# Calculated surface energy, minimum direct gap and ionisation energy of films with (100) faces that contain oxygen

The table lists the surface energy, minimum direct gap and ionisation energy of 9 films with (100) faces that contain oxygen, calculated with LDA in the unnamed code.

```
crystal         crystal structure    film  surface energy (J/m²)  minimum direct gap (eV)  ionisation energy (eV)
TiO2(100)                    C2/m  11.5 Å                  0.954                    2.968                    7.82
HfO2(100)                P4_2/nmc   8.9 Å                  1.821                    3.287                    5.42
CeO2(100)                I4_1/amd   4.2 Å                  0.808                    1.717                    5.71
Sr2ZrTiO6(100)               I4/m   5.6 Å                  1.187                    3.661                    5.73
BaBiClO2(100)                Cmcm   8.7 Å                  1.053                    1.665                    4.92
SiGeN2O(100)                 P2_1  14.3 Å                  1.917                    3.247                    7.02
Sr2HfSnO6(100)               I4/m   5.6 Å                  1.300                    3.131                    5.70
Bi2SeO2(100)               I4/mmm   3.9 Å                  0.559                    1.488                    5.16
YBiTeO2(100)                 I4mm   7.8 Å                  0.917                    1.219                    4.15
```

The surface energy is highest for SiGeN2O(100) and lowest for Bi2SeO2(100), at 1.917 J/m² and 0.559 J/m². Crystals with a larger minimum direct gap mostly have a higher surface energy as well. One exception is Sr2ZrTiO6(100). Its minimum direct gap is larger than that of SiGeN2O(100), 3.661 eV against 3.247 eV, but its surface energy is lower, 1.187 J/m² against 1.917 J/m². Averaged over the 3 crystals that contain bismuth, the surface energy is 0.843 J/m², against 1.331 J/m² for the others.